## Volume per atom, elastic constant C12 and Poisson's ratio of crystals of space group R32

I calculated the volume per atom, elastic constant C12 and Poisson's ratio of 14 crystals of space group R32 with r2SCAN, using the unnamed plane-wave code, and the values are collected in the table below.

```json
[
  {"crystal": "TaV2N3", "volume per atom (Å³)": 9.33, "C12 (GPa)": 210.94, "Poisson's ratio": 0.21},
  {"crystal": "Ta2WN3", "volume per atom (Å³)": 10.56, "C12 (GPa)": 209.25, "Poisson's ratio": 0.26},
  {"crystal": "Ti3W5", "volume per atom (Å³)": 16.16, "C12 (GPa)": 202.48, "Poisson's ratio": 0.41},
  {"crystal": "W5Mo3", "volume per atom (Å³)": 16.05, "C12 (GPa)": 198.57, "Poisson's ratio": 0.31},
  {"crystal": "GaInO3", "volume per atom (Å³)": 11.15, "C12 (GPa)": 175.62, "Poisson's ratio": 0.32},
  {"crystal": "ScGaO3", "volume per atom (Å³)": 10.67, "C12 (GPa)": 166.53, "Poisson's ratio": 0.31},
  {"crystal": "Ta3Al2W3", "volume per atom (Å³)": 16.30, "C12 (GPa)": 145.31, "Poisson's ratio": 0.31},
  {"crystal": "Nb3Al2W3", "volume per atom (Å³)": 16.32, "C12 (GPa)": 137.88, "Poisson's ratio": 0.31},
  {"crystal": "YTlO3", "volume per atom (Å³)": 14.59, "C12 (GPa)": 132.68, "Poisson's ratio": 0.36},
  {"crystal": "Ti3Al2Mo3", "volume per atom (Å³)": 15.69, "C12 (GPa)": 131.90, "Poisson's ratio": 0.33},
  {"crystal": "Ti3Al2W3", "volume per atom (Å³)": 15.76, "C12 (GPa)": 131.79, "Poisson's ratio": 0.33},
  {"crystal": "GaInS3", "volume per atom (Å³)": 20.21, "C12 (GPa)": 80.58, "Poisson's ratio": 0.35},
  {"crystal": "GaInSe3", "volume per atom (Å³)": 23.68, "C12 (GPa)": 66.06, "Poisson's ratio": 0.37},
  {"crystal": "GaInTe3", "volume per atom (Å³)": 30.35, "C12 (GPa)": 50.58, "Poisson's ratio": 0.42}
]
```

I see a general trend: a higher elastic constant C12 usually comes with a smaller volume per atom. One case that goes against this is Ti3W5 and YTlO3: Ti3W5 has the higher elastic constant C12 of the two (202.48 GPa against 132.68 GPa), yet its volume per atom of 16.16 Å³ is larger than the 14.59 Å³ of YTlO3. If I take only the 4 crystals that contain indium, the elastic constant C12 averages 93.21 GPa. The others average 166.73 GPa.